Cadmium vacancies in crystals that contain sulfur, computed maximum shift of a host atom and outward shift of the neighbours

Calculations with SevenNet-l3i5 in SevenNet 0.13.0 were carried out for 18 cadmium vacancies in crystals that contain sulfur. The table gives the resulting maximum shift of a host atom and outward shift of the neighbours.

```
crystal     crystal structure                                                                                       defect  max. shift of a host atom (Å)  mean outward shift of neighbours (Å)
Lu2CdS4                spinel                                                                 Cd vacancy, cell of 27 atoms                            0.1                                  0.05
Cd3TeSeS                 P3m1                                          Cd vacancy (next to 3 S and 1 Te), cell of 35 atoms                            0.3                                  0.01
Cd2SeS                   P3m1                                                   Cd vacancy (next to 4 S), cell of 31 atoms                            0.1                                 -0.06
MgCd5S6                  P3m1                                                   Cd vacancy (site 3 of 5), cell of 47 atoms                            0.2                                 -0.07
ZnCd6Se3S4                R3m                                                   Cd vacancy (site 4 of 6), cell of 41 atoms                            0.2                                 -0.08
MgCdS2                   P3m1                                                                 Cd vacancy, cell of 35 atoms                            0.3                                 -0.08
Cd6SeS5                    Cm                                                   Cd vacancy (site 3 of 6), cell of 35 atoms                            0.3                                 -0.10
CdS               zinc blende                                                                 Cd vacancy, cell of 31 atoms                            0.1                                 -0.12
MgCd2Te2S               I-4m2                                                                 Cd vacancy, cell of 29 atoms                            0.3                                 -0.13
Mg2Cd3Se4S               Imm2                                          Cd vacancy (next to 1 S and 3 Se), cell of 29 atoms                            0.2                                 -0.14
ZnCdSeS                  P3m1                                          Cd vacancy (next to 3 S and 1 Se), cell of 31 atoms                            0.2                                 -0.17
BeCd3Se2S2               P3m1                                                  Cd vacancy (next to 4 Se), cell of 31 atoms                            0.3                                 -0.24
Zn2BeCdS4                P3m1                                                                 Cd vacancy, cell of 31 atoms                            0.3                                 -0.24
CdHgSeS                   R3m                                                                 Cd vacancy, cell of 27 atoms                            0.3                                 -0.27
Zn2Cd2TeS3               Pmm2                                          Cd vacancy (next to 2 S and 2 Te), cell of 31 atoms                            0.5                                 -0.28
ZnCd2SeS2                P3m1                                          Cd vacancy (next to 1 S and 3 Se), cell of 23 atoms                            0.3                                 -0.29
Zn3CdSe2S2               P3m1                                                                 Cd vacancy, cell of 31 atoms                            0.4                                 -0.31
Cd3TeS2                  P3m1  Cd vacancy (next to 1 S and 3 Te), −3% biaxial strain in the (0001) plane, cell of 23 atoms                            0.4                                 -0.33
```

There is a general tendency for the outward shift of the neighbours to be smaller in crystals whose maximum shift of a host atom is larger. The Cd vacancy in Cd3TeSeS and the Cd vacancy in CdS run against this tendency. The Cd vacancy in Cd3TeSeS has the larger maximum shift of a host atom of the two (0.3 Å against 0.1 Å), yet its outward shift of the neighbours is larger (0.01 Å against -0.12 Å). Averaged over the 6 crystals that contain zinc, the outward shift of the neighbours is -0.23 Å. For the others the average is -0.12 Å. Of the crystals in the table, the Cd vacancy in Lu2CdS4 has the largest outward shift of the neighbours (0.05 Å) and the Cd vacancy in Cd3TeS2 the smallest (-0.33 Å).